### Distance to the site's neighbours and change in volume per atom of point defects in crystals that contain molybdenum

Below you'll find 21 point defects in crystals that contain molybdenum with their distance to the site's neighbours and change in volume per atom. These are calculated values. The method was PBEsol, run in Quantum ESPRESSO 7.5.

| crystal | crystal structure | defect | mean distance to neighbours (Å) | change in volume (%) |
|---|---|---|---|---|
| WMoO6 | P4mm | 8.33% P, +1.5% biaxial strain in the (001) plane | 2.372 | 10.82 |
| W2MoN3 | Amm2 | 16.7% P, +1% biaxial strain in the (001) plane | 2.309 | 4.96 |
| TaWMoN3 | R3 | Bi-doped, cell of 24 atoms | 2.410 | 4.94 |
| Na2TiMoO6 | R3 | Bi-doped, cell of 40 atoms | 2.161 | 3.29 |
| Mo | bcc | 12.5% Ta | 2.725 | 1.56 |
| WMo | Cmmm | 25% Nb | 2.733 | 1.40 |
| TaMo3N4 | P-6m2 | 25% C | 2.188 | 1.40 |
| AlGaMo6 | Pm-3 | Cd-doped, cell of 32 atoms | 2.797 | 1.01 |
| Cr2Mo2CN3 | P3m1 | 25% V | 2.079 | 0.99 |
| NbCrMo2N4 | P-6m2 | Fe-doped, cell of 32 atoms | 2.103 | 0.80 |
| MnMoO4 | P2/c | W-doped, cell of 24 atoms | 1.946 | 0.76 |
| TaWMo | I4mm | 20% Nb | 2.949 | 0.58 |
| PtMo3 | Pm-3n | 25% Au | 2.789 | 0.57 |
| Sr2NiMoO6 | I4/m | Fe-doped, cell of 40 atoms | 2.012 | 0.56 |
| ZrMo2 | cubic Laves | 25% W | 2.675 | 0.45 |
| Ta3Al2Mo3C4 | P3m1 | 11.1% Nb | 2.157 | 0.42 |
| W3Mo | I4/mmm | 12.5% Nb, +1% biaxial strain in the (001) plane | 2.756 | 0.36 |
| W3Mo4 | R3m | Ta-doped, cell of 28 atoms | 2.737 | 0.34 |
| WMoSi3Ge | Cm | 16.7% Ga | 2.649 | -0.02 |
| TiMoC2 | R-3m | N-doped, cell of 28 atoms | 2.189 | -0.18 |
| W3MoO12 | Amm2 | F-doped, cell of 32 atoms | 1.997 | -0.30 |

- There is no clear link between change in volume per atom and distance to the site's neighbours among these crystals.
- Similar change in volume per atom doesn't mean similar distance to the site's neighbours here. PtMo3 with 25% Au and Fe-doped Sr2NiMoO6 have 0.57 % and 0.56 % for the first, and 2.789 Å and 2.012 Å for the second.
- The change in volume per atom of WMoO6 with 8.33% P is the largest here, 10.82 %. The change in volume per atom of F-doped W3MoO12 is the smallest, -0.30 %.